Calculated formation energy, density, density of states near the Fermi level and band gap of crystals of space group Imm2 that contain oxygen

For 6 crystals of space group Imm2 that contain oxygen, the formation energy, density, density of states near the Fermi level and band gap given below were calculated with r2SCAN using the unnamed code.

```
crystal  formation energy (eV/atom)  density (g/cm³)  DOS within 0.2 eV of the Fermi level (states/eV per atom)  band gap (eV)
KScCuO3                       -1.95            4.407                                                       0.16           0.00
KYCuO3                        -2.07            4.967                                                       0.15           0.00
CuSiO3                        -1.87            5.390                                                       0.24           0.00
KCuSbO3                       -0.94            5.395                                                       0.19           0.00
Cu2GeO3                       -0.97            5.788                                                       0.10           0.00
Cu2SnO3                       -0.85            6.275                                                       0.18           0.00
```

Formation energy and density tend to rise together, a higher formation energy mostly going with a higher density. Although the formation energy of KScCuO3 is higher than that of KYCuO3 (-1.95 eV/atom against -2.07 eV/atom), its density is lower (4.407 g/cm³ against 4.967 g/cm³). Crystals that contain potassium, 3 in number, average a density of 4.923 g/cm³, the others 5.818 g/cm³.